PBEsol calculations in VASP gave the density and volume per atom listed here for 14 crystals that contain oxygen. Unlike the other columns, the mean atomic mass is fixed by the formula.

| crystal | structure | mean atomic mass (u) | density (g/cm³) | volume per atom (Å³) |
|---|---|---|---|---|
| CuO | R-3m | 39.8 | 7.26 | 9.10 |
| H18C8N4O5 | C2 | 7.2 | 1.46 | 8.12 |
| SrMg3O4 | P4/mmm | 28.1 | 3.95 | 11.79 |
| SnO2 | C2/m | 50.2 | 5.93 | 14.07 |
| SrO | P6_3/mmc | 51.8 | 4.31 | 19.97 |
| LiNbO3 | R-3 | 29.6 | 4.47 | 10.99 |
| In2O3 | R-3c | 55.5 | 7.21 | 12.78 |
| TiClO | Pmmn | 33.1 | 3.36 | 16.37 |
| ZnO | Cmc2_1 | 40.7 | 5.71 | 11.84 |
| CO2 | I-42d | 14.7 | 3.20 | 7.62 |
| BiO | R3m | 112.5 | 8.95 | 20.88 |
| TiO2 | R-3m | 26.6 | 3.13 | 14.13 |
| BiClO | P4/nmm | 86.8 | 7.80 | 18.48 |
| ZnO | Cmcm | 40.7 | 6.33 | 10.67 |

Crystals with a higher mean atomic mass mostly have a larger volume per atom as well. The trend fails for ZnO (Cmcm) against TiO2. With the higher mean atomic mass (40.7 u against 26.6 u), ZnO (Cmcm) has the smaller volume per atom (10.67 Å³ against 14.13 Å³). The largest volume per atom belongs to BiO (20.88 Å³), the smallest to CO2 (7.62 Å³).